## Calculated mean nearest-neighbour distance and density for crystals of two elements

We calculated the mean nearest-neighbour distance and density of 10 crystals of two elements with CHGNet 0.3.0 in the chgnet package. The table gives the values. The mean atomic mass in the table was not a result of the calculations but followed from the formula of each crystal.

| crystal | mean atomic mass (u) | mean nearest-neighbour distance (Å) | density (g/cm³) |
|---|---|---|---|
| V2O5 (I4/mmm) | 26.0 | 1.8063 | 2.7 |
| Ta2O5 (Pmmn) | 63.1 | 1.9111 | 7.4 |
| CoSn (NiAs type) | 88.8 | 2.5346 | 8.7 |
| VSi2 (I4/mmm) | 35.7 | 2.5562 | 4.7 |
| Ni3Pd (Cu3Au type) | 70.6 | 2.5682 | 9.8 |
| WGe2 (I4/mmm) | 109.7 | 2.6643 | 11.8 |
| Nb3Ir (Pm-3n) | 117.7 | 2.6666 | 11.2 |
| CrSb2 (Pnn2) | 98.5 | 2.7148 | 7.2 |
| BaSi2 (I4_1/amd) | 64.5 | 2.7183 | 4.1 |
| Mg3Al (P6_3/mmc) | 25.0 | 3.0567 | 2.0 |

Comparing the mean nearest-neighbour distance with the mean atomic mass gave no clear pattern for the crystals in the table. A nearly equal mean nearest-neighbour distance did not mean a similar mean atomic mass: CoSn (2.5346 Å) and VSi2 (2.5562 Å) gave a mean atomic mass of 88.8 u and 35.7 u, respectively. Mg3Al gave the largest mean nearest-neighbour distance of all the crystals listed (3.0567 Å), and V2O5 gave the smallest mean nearest-neighbour distance (1.8063 Å).